# Minimum direct gaps computed for a set of crystals that contain tungsten

Below are the calculated minimum direct gaps of 11 crystals that contain tungsten. The calculations used RPBE as implemented in GPAW 26.7.0. The crystal structures used here had been relaxed beforehand with PBE. The mean atomic mass in the table comes from the formula of each crystal rather than from the calculations.

\begin{tabular}{lrrr}
\hline
crystal & structure & minimum direct gap (eV) & mean atomic mass (u) \\
\hline
WP2O8 & Pnnm & 1.613 & 33.98 \\
Li2TiWO6 & R3 & 3.005 & 34.16 \\
WMoO6 & P4/mmm & 0.256 & 46.97 \\
WO3 & P4/nmm & 0.614 & 57.96 \\
WO3 & P6/mmm & 1.370 & 57.96 \\
WO3 & ReO3 type & 1.637 & 57.96 \\
WO3 & P-42\_1m & 1.223 & 57.96 \\
HfWO5 & Pmn2\_1 & 0.950 & 63.19 \\
TiWBi2O8 & C2 & 2.052 & 64.80 \\
WS3 & P4/ncc & 0.990 & 70.00 \\
WSe3 & P4/ncc & 0.655 & 105.19 \\
\hline
\end{tabular}

In this table, minimum direct gap and mean atomic mass show no clear relation to each other.